The table lists the maximum zone-centre phonon frequency without LO shift and volume per atom of 10 crystals of space group R-3m, calculated with PET-MAD-S 1.6 in UPET.

```
crystal     max. phonon at Γ, no LO shift (cm⁻¹)  volume per atom (Å³)
Sn2TeSe                                      125                29.921
AuPd                                         188                16.301
Zn6InBi                                      206                19.222
Li2Ga4PtRh                                   370                13.927
TaNb6P7                                      426                16.459
SrZrN2                                       601                14.542
YNbC2                                        630                13.430
Hf2Mo3C5                                     638                11.065
ScZrH4                                      1336                 9.192
Ag4AsH                                      1574                15.882
```

- The largest volume per atom in the table belongs to Sn2TeSe (29.921 Å³), the smallest to ScZrH4 (9.192 Å³).
- Where the volume per atom is larger, the maximum zone-centre phonon frequency without LO shift is usually lower.
- Ag4AsH has a larger volume per atom than YNbC2 (15.882 Å³ against 13.430 Å³), yet its maximum zone-centre phonon frequency without LO shift is higher: 1574 cm⁻¹ against 630 cm⁻¹.